## Calculated density and volume per atom of crystals that contain oxygen

This table holds calculated density and volume per atom for 8 crystals that contain oxygen. The method was PBEsol, and the program was VASP.

```
crystal,density (g/cm³),volume per atom (Å³)
ZrTiO4 (P-3m1),2.1,27.255
NbO2 (Imma),4.0,17.080
Sr2SO (P4/mmm),4.1,22.417
Ba2Ti3SnO9 (P4/mmm),6.1,12.395
CaTi2PbO6 (I-42m),6.3,11.594
Ba3HfPb2O9 (Amm2),8.3,15.240
TiW3O8 (P2/m),9.2,10.888
Hf3GeO8 (Amm2),9.6,10.647
```

A larger volume per atom usually goes with a lower density in this table. Sr2SO goes against this. Its volume per atom is larger than that of NbO2 (22.417 Å³ against 17.080 Å³). Yet its density is higher (4.1 g/cm³ against 4.0 g/cm³). Density in g/cm³ is 1.6605 times the mean atomic mass in u, divided by the volume per atom in Å³. The volume per atom is largest for ZrTiO4 and smallest for Hf3GeO8. The two values are 27.255 Å³ and 10.647 Å³.